Below are the distance to the site's neighbours and change in volume per atom of 8 oxygen-doped crystals that contain nitrogen. None of these numbers are measured. They come from PBEsol calculations done in Quantum ESPRESSO.

```json
[
  {"crystal": "AlBN2", "crystal structure": "P-4m2", "defect": "O-doped, cell of 32 atoms", "mean distance to neighbours (Å)": 1.9018, "change in volume (%)": 1.2},
  {"crystal": "ZnGeN2", "crystal structure": "R3m", "defect": "O-doped, −0.8% biaxial strain in the (0001) plane, cell of 28 atoms", "mean distance to neighbours (Å)": 1.9962, "change in volume (%)": 0.3},
  {"crystal": "InAlN2", "crystal structure": "P3m1", "defect": "O-doped, cell of 36 atoms", "mean distance to neighbours (Å)": 2.1069, "change in volume (%)": 0.7},
  {"crystal": "InN", "crystal structure": "Cmc2_1", "defect": "O-doped, −2.25% biaxial strain in the (11-20) plane, cell of 32 atoms", "mean distance to neighbours (Å)": 2.2028, "change in volume (%)": 0.4},
  {"crystal": "TaNb5N6", "crystal structure": "Pmm2", "defect": "O-doped, cell of 24 atoms", "mean distance to neighbours (Å)": 2.2362, "change in volume (%)": 0.1},
  {"crystal": "ZrHfN2", "crystal structure": "Pmma", "defect": "O-doped, cell of 32 atoms", "mean distance to neighbours (Å)": 2.3056, "change in volume (%)": 0.0},
  {"crystal": "YN", "crystal structure": "rock salt", "defect": "O-doped, cell of 32 atoms", "mean distance to neighbours (Å)": 2.4563, "change in volume (%)": -0.5},
  {"crystal": "LaY2N3", "crystal structure": "P-3m1", "defect": "O-doped, cell of 24 atoms", "mean distance to neighbours (Å)": 2.5309, "change in volume (%)": -0.8}
]
```

At the top end of the change in volume per atom column sits O-doped AlBN2 with 1.2 %. At the bottom end sits O-doped LaY2N3 with -0.8 %. Crystals with a larger distance to the site's neighbours tend to have a smaller change in volume per atom, though this is a tendency rather than a strict rule. An example that does not fit is O-doped InAlN2 against O-doped ZnGeN2: 2.1069 Å against 1.9962 Å in distance to the site's neighbours, but 0.7 % against 0.3 % in change in volume per atom, so the change in volume per atom of O-doped InAlN2 is larger.